For 10 crystals that contain magnesium, the bulk modulus, density, shear modulus and band gap were calculated with PBEsol in the unnamed code. The results are given in the following table.

\begin{tabular}{lrrrrr}
\hline
crystal & structure & bulk modulus (GPa) & density (g/cm³) & shear modulus (GPa) & band gap (eV) \\
\hline
Mg2TaO3 & P-3m1 & 204.2 & 7.9 & 118.02 & 0.00 \\
Mg3ZnO4 & P-43m & 125.2 & 3.5 & 44.07 & 2.65 \\
Mg4TiSiO8 & F-43m & 167.3 & 3.6 & 92.73 & 4.69 \\
MgZn3Cd2O6 & R3 & 119.1 & 5.7 & 30.37 & 0.62 \\
MgHf2ZnO6 & R3 & 161.2 & 7.9 & 61.60 & 4.39 \\
Mg2NiO3 & Immm & 175.9 & 4.7 & 111.95 & 1.37 \\
Mg3Te2Se & Immm & 53.7 & 4.7 & 35.56 & 0.47 \\
MgZn2C3N6 & C2/m & 115.4 & 3.6 & 29.89 & 2.34 \\
Mg5Te4S & I-4m2 & 39.2 & 3.6 & 12.16 & 2.14 \\
Mg3ZnF8 & Immm & 101.0 & 3.6 & 46.18 & 5.44 \\
\hline
\end{tabular}

In general, crystals with a higher shear modulus also have a higher bulk modulus, although the relation is not strict. The tendency is not followed by Mg3Te2Se and MgZn2C3N6. Here Mg3Te2Se has the higher shear modulus, 35.56 GPa compared with 29.89 GPa, while its bulk modulus of 53.7 GPa is lower than the value of 115.4 GPa for MgZn2C3N6. Another case of this kind is found in Mg3ZnF8 and MgZn3Cd2O6. The shear modulus of Mg3ZnF8, 46.18 GPa, is higher than that of MgZn3Cd2O6, 30.37 GPa. Nevertheless, the bulk modulus of Mg3ZnF8 (101.0 GPa) is lower than that of MgZn3Cd2O6 (119.1 GPa).

It should be noted that PBEsol generally gives band gaps below the measured ones.